Here we turn to 16 point defects in crystals that contain tungsten. Their change in volume per atom, density of states near the Fermi level and distance to the site's neighbours, as calculated with r2SCAN in the unnamed code, are listed in the table that follows.

```
crystal	crystal structure	defect	change in volume (%)	DOS within 0.4 eV of the Fermi level (states/eV per atom)	mean distance to neighbours (Å)
Hf2Nb3WN6	P3m1	8.33% Ta	0.0	0.30	2.183
TaWN2	Pmm2	O-doped, cell of 24 atoms	0.3	0.41	2.257
WC	WC type	F-doped, cell of 36 atoms	0.8	0.19	2.288
W4Si7Ge	Amm2	Zn-doped, cell of 36 atoms	0.4	0.21	2.649
HfTiW2Si4	Pm	Ge-doped, cell of 32 atoms	0.5	0.52	2.659
ZrWMo2Si4	Pmm2	Sc-doped, cell of 32 atoms	0.9	0.41	2.686
TaW2Si6	C2/m	Sc-doped, cell of 45 atoms	0.7	0.20	2.697
WSiGe	Cm	As-doped, cell of 36 atoms	0.7	0.18	2.703
W2Mo3Si3	Ibam	8.33% Bi	3.2	0.58	2.716
WMo4	C2/m	12.5% Ta	1.3	0.48	2.758
WSi2	I4/mmm	Sb-doped, cell of 48 atoms	2.4	0.24	2.763
Ti3WSi3Ge	Pm	8.33% Al	0.4	0.52	2.791
NbWMo	P3m1	Zr-doped, cell of 27 atoms	0.6	0.51	2.813
WGe	P2_13	25% P	-2.0	0.54	2.827
TaW2	Fmmm	6.25% Nb, −1.2% biaxial strain in the (001) plane	0.2	0.51	2.958
TaWMo	I4mm	11.1% Nb	0.6	0.44	2.972
```

Within this set of crystals, the density of states near the Fermi level and the change in volume per atom vary without any clear connection between them. If we separate out the 4 crystals that contain germanium, their mean change in volume per atom comes to -0.1 %, compared with 1.0 % for the others.